Calculated density of states near the Fermi level and defect formation energy of point defects in crystals that contain silicon

Table contents: density of states near the Fermi level and defect formation energy of 10 point defects in crystals that contain silicon, from PBE calculations performed with CP2K.

| crystal | crystal structure | defect | DOS within 0.4 eV of the Fermi level (states/eV per atom) | defect formation energy (eV) |
|---|---|---|---|---|
| Si4GeC | Imm2 | Si vacancy (site 1 of 4), cell of 29 atoms | 0.062 | 1.3 |
| TaSi4C5 | P3m1 | Si interstitial, cell of 41 atoms | 0.193 | 3.0 |
| Si3Ge5Sn2 | R3m | Si vacancy (site 1 of 3), cell of 29 atoms | 0.217 | 0.6 |
| PdSi | Pnma | Si vacancy, cell of 31 atoms | 0.266 | -0.3 |
| WMoSi3Ge | P4mm | Ge-on-Mo antisite, cell of 24 atoms | 0.305 | 5.1 |
| CoNi3Si8 | I4/mmm | Ni-on-Si antisite, cell of 24 atoms | 0.311 | 0.2 |
| WSiC2 | P6_3mc | C vacancy (next to 1 Si and 3 W), cell of 31 atoms | 0.399 | 0.1 |
| ZrSi2 | Fddd | Zr vacancy, cell of 35 atoms | 0.407 | 2.9 |
| NiPdSi | P-62m | Pd-on-Si antisite (next to 3 Ni and 6 Pd), cell of 27 atoms | 0.445 | 2.3 |
| Ta2Si | antifluorite | Ta vacancy, cell of 23 atoms | 0.632 | 1.0 |

The Ge-on-Mo antisite in WMoSi3Ge has the highest defect formation energy in the table (5.1 eV), and the Si vacancy in PdSi has the lowest defect formation energy (-0.3 eV). Density of states near the Fermi level varies independently of defect formation energy across the listed crystals, as far as the table shows.

The defects considered carry no charge, and the elemental phases serve as the source and sink of exchanged atoms.